**Properties of crystals that contain cobalt: volume per atom and density**

Calculations with SevenNet-0 in SevenNet supplied the volume per atom and density shown below for 15 crystals that contain cobalt. The mean atomic mass is not a calculated result but follows directly from the formula.

| crystal | structure | mean atomic mass (u) | volume per atom (Å³) | density (g/cm³) |
|---|---|---|---|---|
| Co2Ni2PdPt | P3m1 | 89 | 12.667 | 11.73 |
| Co3Pd | P-6m2 | 71 | 12.318 | 9.54 |
| CoCuAgSn | F-43m | 87 | 15.528 | 9.33 |
| MnCo2Ni5 | Cmmm | 58 | 10.953 | 8.84 |
| CoSn | P6/mmm | 89 | 17.139 | 8.61 |
| GaFeCo2 | Cmmm | 61 | 11.788 | 8.57 |
| CoNiRuGe6 | P3m1 | 73 | 16.146 | 7.48 |
| Fe2CoNi3B6 | Amm2 | 34 | 7.969 | 7.15 |
| ScCoTe | half-Heusler | 77 | 18.635 | 6.88 |
| Zr6Ga2Co | P-62m | 83 | 20.068 | 6.86 |
| BaLaCo2O6 | P4/mmm | 49 | 12.211 | 6.66 |
| CoS | rock salt | 45 | 12.797 | 5.90 |
| CoSi | P6_3/mmc | 44 | 14.333 | 5.04 |
| MgCoO3 | R-3 | 26 | 9.681 | 4.50 |
| KNa2CoF6 | Fm-3m | 26 | 16.070 | 2.67 |

At one end of the range stands Co2Ni2PdPt, with a density of 11.73 g/cm³. At the other stands KNa2CoF6, with 2.67 g/cm³. On the whole, the density is higher where the mean atomic mass is higher. One exception is Zr6Ga2Co: its mean atomic mass of 83 u is higher than the 58 u of MnCo2Ni5, but its density, 6.86 g/cm³, is lower than that of MnCo2Ni5, 8.84 g/cm³. That Zr6Ga2Co is less dense than MnCo2Ni5 while having heavier atoms is explained entirely by the greater room its atoms occupy, 20.068 Å³ per atom compared with 10.953 Å³. Density is mean atomic mass over volume per atom. The 4 crystals that contain nickel have a mean density of 8.80 g/cm³, against 6.78 g/cm³ for the others.